**Band gaps of crystals of space group R3m that contain lead**

The entries in the table are the band gaps of 10 crystals of space group R3m that contain lead, computed with rSCAN in VASP. The atomic positions and cell shapes had already been relaxed with PBE before the present calculations. The mean atomic mass in the table is not a result of the calculations but follows directly from the chemical formula.

| crystal | mean atomic mass (u) | band gap (eV) |
|---|---|---|
| GePb2C | 125 | 0.00 |
| Ge2Pb5C3 | 122 | 0.00 |
| MgPbSeS | 86 | 1.13 |
| Ge2SnPb2 | 136 | 0.00 |
| Zr3Ti2Pb5O15 | 66 | 3.04 |
| Zr3Hf2Pb5O15 | 76 | 3.48 |
| HgPbBiAs | 173 | 0.00 |
| Si4GePbN8 | 36 | 1.28 |
| SnPb4SeS4 | 115 | 0.47 |
| BaPbSeS | 114 | 2.03 |

Averaged over the 4 crystals that contain germanium, the band gap is 0.32 eV. For the remaining crystals the mean is 1.69 eV. If the crystals are compared in pairs, the one with the larger band gap mostly has the lower mean atomic mass. Zr3Hf2Pb5O15 and Si4GePbN8 go against this trend. Zr3Hf2Pb5O15 has the larger band gap of the two (3.48 eV against 1.28 eV), yet its mean atomic mass, 76 u, is higher than that of Si4GePbN8, 36 u.